Listed below are 13 films that contain titanium together with their surface energy, work function and density of states near the Fermi level. The values come from PBEsol calculations performed in GPAW.

| crystal | crystal structure | film | surface energy (J/m²) | work function (eV) | DOS within 0.2 eV of the Fermi level (states/eV per atom) |
|---|---|---|---|---|---|
| TiAu2(001) | I4/mmm | 12.7 Å | 1.920 | 5.2 | 1.06 |
| Ti2Mo2CN(100) | I-4m2 | 6.3 Å | 2.204 | 4.1 | 0.81 |
| TiAs2(010) | Pnnm | 9.8 Å | 1.182 | 4.7 | 0.70 |
| Ti2CN(110) | P4/mmm | 6.4 Å | 1.649 | 3.6 | 0.31 |
| TiMoN2(11-20) | P-6m2 | 7.1 Å | 2.943 | 4.1 | 0.65 |
| ZrTi2(10-10) | P6/mmm | 8.1 Å | 2.243 | 3.6 | 1.73 |
| TiOs(110) | CsCl type | 13.0 Å | 3.191 | 4.7 | 0.60 |
| TiMoSi2(010) | P-6m2 | 4.4 Å | 2.245 | 3.7 | 0.91 |
| TiVGe2(100) | Imm2 | 9.5 Å | 1.821 | 4.0 | 0.78 |
| TiTaAl3Co(010) | Amm2 | 7.5 Å | 1.964 | 4.0 | 0.77 |
| HfTiNb2C4(010) | C2/m | 6.3 Å | 3.639 | 3.9 | 0.50 |
| TiIrSi2(010) | P2_1/m | 6.0 Å | 1.640 | 4.7 | 0.70 |
| Hf3Ti2C5(010) | Immm | 9.0 Å | 1.865 | 4.2 | 0.18 |

Within this table, knowing the work function of a crystal gives little indication of its density of states near the Fermi level. A mean density of states near the Fermi level of 0.45 states/eV per atom is found for the 4 crystals that contain carbon, against 0.88 states/eV per atom for all other entries.